## Table of maximum shift of a host atom, maximum gap near the Fermi level and defect formation energy for point defects in crystals that contain silicon

For 14 point defects in crystals that contain silicon, the maximum shift of a host atom, maximum gap near the Fermi level and defect formation energy were calculated at the r2SCAN level using GPAW 26.7.0. The results are collected in the following table.

```
crystal    crystal structure                                             defect  max. shift of a host atom (Å)  max. gap near the Fermi level (eV)  defect formation energy (eV)
Si3GeO8                 Cmmm                  He interstitial, cell of 25 atoms                           0.26                                 4.8                          3.16
Hf2SiGeO8                I-4         O vacancy (next to 1 Ge), cell of 23 atoms                           0.33                                 3.5                          4.29
SiGe3O8                   C2                  Ge interstitial, cell of 25 atoms                           1.62                                 2.9                          2.10
Si4SnC5                  I-4                 C-on-Si antisite, cell of 40 atoms                           0.22                                 2.0                          4.10
SiGeSn2O8                I-4         O vacancy (next to 1 Ge), cell of 23 atoms                           0.28                                 1.8                          3.74
Ge2SiN4                I-42d                       Ge vacancy, cell of 27 atoms                           0.11                                 1.5                          8.14
GeSiC2                 P-4m2         C vacancy (next to 4 Ge), cell of 31 atoms                           0.02                                 1.2                          2.79
SiC                   P6_3mc   Si-on-C antisite (site 2 of 2), cell of 32 atoms                           0.30                                 0.9                          4.61
Si4Ge3                    Cm  Ge-on-Si antisite (site 4 of 8), cell of 28 atoms                           0.04                                 0.7                         -0.02
Si5Ge3                  Amm2                  Ge interstitial, cell of 33 atoms                           0.14                                 0.6                          4.29
Si3Ge4Sn               P-43m                Sn-on-Si antisite, cell of 32 atoms                           0.17                                 0.5                          0.09
SiGe                  P6_3mc                  Li interstitial, cell of 33 atoms                           0.06                                 0.5                          0.38
SiGe7                   P3m1  Si-on-Ge antisite (site 7 of 7), cell of 32 atoms                           0.04                                 0.3                         -0.15
SiGe3                   P3m1                  Li interstitial, cell of 37 atoms                           0.06                                 0.2                          0.28
```

As a rule, though not without exception, a crystal with a larger maximum gap near the Fermi level also has a larger maximum shift of a host atom. Compare the C vacancy in GeSiC2 and the Sn-on-Si antisite in Si3Ge4Sn: the maximum gap near the Fermi level is 1.2 eV for the C vacancy in GeSiC2 and 0.5 eV for the Sn-on-Si antisite in Si3Ge4Sn, so the C vacancy in GeSiC2 has the larger maximum gap near the Fermi level. Its maximum shift of a host atom, however, is smaller: 0.02 Å against 0.17 Å. Likewise, the C-on-Si antisite in Si4SnC5 has a larger maximum gap near the Fermi level than the Si-on-C antisite in SiC, 2.0 eV against 0.9 eV, while the maximum shift of a host atom of the C-on-Si antisite in Si4SnC5 is smaller than that of the Si-on-C antisite in SiC, 0.22 Å against 0.30 Å. The maximum shift of a host atom is largest for the Ge interstitial in SiGe3O8 and smallest for the C vacancy in GeSiC2, at 1.62 Å and 0.02 Å respectively. Split the table into the 4 crystals that contain oxygen and the rest. The mean maximum shift of a host atom is 0.62 Å for the first group and 0.12 Å for the second. The defect energies are for neutral defects, with atoms exchanged with the pure elements.